Calculations with PBE in GPAW were performed for 9 aluminium vacancies, and the resulting defect formation energy and density of states near the Fermi level are collected in the table below.

| crystal | crystal structure | defect | defect formation energy (eV) | DOS within 0.4 eV of the Fermi level (states/eV per atom) |
|---|---|---|---|---|
| Ti4Al7Pt | Pmmm | Al vacancy (site 3 of 5), cell of 23 atoms | 2.34 | 0.663 |
| AlMo6Si | Pm-3 | Al vacancy, cell of 31 atoms | 3.43 | 0.484 |
| Nb2AlC | P6_3/mmc | Al vacancy, cell of 31 atoms | 3.19 | 0.471 |
| AlFe2B2 | Cmmm | Al vacancy, cell of 24 atoms | 2.28 | 0.470 |
| Al5Co | P2/m | Al vacancy (next to 8 Al and 4 Co), +2% biaxial strain in the (001) plane, cell of 23 atoms | 0.47 | 0.468 |
| TiTaAl4 | Amm2 | Al vacancy (site 4 of 4), cell of 35 atoms | 2.04 | 0.463 |
| MgAl2 | I4/mmm | Al vacancy, cell of 26 atoms | 0.70 | 0.433 |
| CaAl2InAs | P3m1 | Al vacancy (4-fold site), cell of 29 atoms | −0.19 | 0.349 |
| Al2CuRh | P4/mmm | Al vacancy, cell of 31 atoms | 1.65 | 0.341 |

The Al vacancy in AlMo6Si is found to have the highest defect formation energy in the table (3.43 eV), while the Al vacancy in CaAl2InAs has the lowest (−0.19 eV). As a rule, the crystals with the higher density of states near the Fermi level are also those with the higher defect formation energy. This does not hold for the Al vacancy in Al5Co and the Al vacancy in Al2CuRh. The density of states near the Fermi level of the Al vacancy in Al5Co is higher (0.468 states/eV per atom against 0.341 states/eV per atom), but its defect formation energy is lower (0.47 eV against 1.65 eV). The Al vacancy in Al5Co and the Al vacancy in TiTaAl4 have nearly the same density of states near the Fermi level (0.468 states/eV per atom and 0.463 states/eV per atom), but clearly different values of the defect formation energy (0.47 eV and 2.04 eV). The defects are neutral, and their energies refer to atoms exchanged with the pure elements.